**A worked example: mean nearest-neighbour distance and elastic constant C11 in crystals of space group P-3m1**

We calculated the mean nearest-neighbour distance and elastic constant C11 of 14 crystals of space group P-3m1 with PET-OMat-S, running the calculations in UPET. The table gathers the results.

| crystal | mean nearest-neighbour distance (Å) | C11 (GPa) |
|---|---|---|
| Zr2InTe3 | 3.002 | 63.5 |
| GeSn2S3 | 2.835 | 90.7 |
| AuPtSn2 | 2.769 | 107.5 |
| TiNb3Al2Ru6 | 2.675 | 351.5 |
| CoCu2Au3Sn6 | 2.672 | 99.3 |
| Fe2TeSe | 2.540 | 132.3 |
| FeNi2Pt | 2.516 | 314.7 |
| Fe3Co4Ni2Ge3 | 2.467 | 247.1 |
| Fe3Co2Ni | 2.450 | 281.1 |
| Hf3Fe6Sn2C | 2.386 | 125.3 |
| HfTaAlC | 2.384 | 286.9 |
| LuSc2N3 | 2.291 | 376.7 |
| ScTiAl2O6 | 1.923 | 318.3 |
| LiAgB2C2 | 1.918 | 561.1 |

Sort the rows by elastic constant C11 and the mean nearest-neighbour distance mostly drops as you go, so a higher elastic constant C11 usually means a smaller mean nearest-neighbour distance. The trend breaks for TiNb3Al2Ru6 and Hf3Fe6Sn2C: TiNb3Al2Ru6 has a higher elastic constant C11 (351.5 GPa, against 125.3 GPa for Hf3Fe6Sn2C), but the mean nearest-neighbour distance of TiNb3Al2Ru6 is larger, at 2.675 Å against 2.386 Å. For elastic constant C11, the table runs from 63.5 GPa for Zr2InTe3 up to 561.1 GPa for LiAgB2C2. Splitting the table helps here. Crystals that contain tin, 4 in all, average 105.7 GPa in elastic constant C11, and the rest average 293.3 GPa.